For this comparison I took 7 crystals with the rutile structure and calculated their band gaps with PBE0@PBE, using GPAW 26.7.0. The atomic positions and cells had been relaxed with PBE before I ran these calculations. The mean atomic mass in the table follows from the formula alone, not from any calculation.

| crystal | band gap (eV) | mean atomic mass (u) |
|---|---|---|
| SiO2 | 7.91 | 20.03 |
| MgF2 | 9.91 | 20.77 |
| ZnF2 | 6.81 | 34.46 |
| GeO2 | 3.69 | 34.88 |
| ZrO2 | 6.31 | 41.07 |
| SnO2 | 3.06 | 50.24 |
| HfO2 | 6.50 | 70.16 |

Crystals with a higher mean atomic mass mostly turn out to have a smaller band gap. The tendency does not hold for HfO2 compared with GeO2. Although the mean atomic mass of HfO2 is higher (70.16 u against 34.88 u), its band gap, 6.50 eV, is larger than the 3.69 eV of GeO2. The mean atomic mass barely separates ZnF2 (34.46 u) from GeO2 (34.88 u). The band gap does, at 6.81 eV against 3.69 eV.